## Surface energy and mean nearest-neighbour distance across films that contain nickel

For 7 films that contain nickel, surface energy and mean nearest-neighbour distance were calculated with PBEsol in VASP 6.6.1 and are tabulated below.

```
crystal,crystal structure,film,surface energy (J/m²),mean nearest-neighbour distance (Å)
TiNiSi(110),half-Heusler,3.9 Å,2.471,2.2614
TlNi2S2(101),I4/mmm,3.6 Å,0.461,2.3053
Al6CoNiRu(11-20),P3m1,6.0 Å,1.635,2.4066
Co3Ni(110),P4/mmm,5.2 Å,2.913,2.4082
Ni2Cu5(100),C2/m,12.4 Å,2.047,2.4524
Al4Ni3Pt(100),Cmmm,11.6 Å,2.347,2.4663
HfNi(010),Cmcm,4.9 Å,1.880,2.5742
```

The surface energy appears unrelated to the mean nearest-neighbour distance within this set.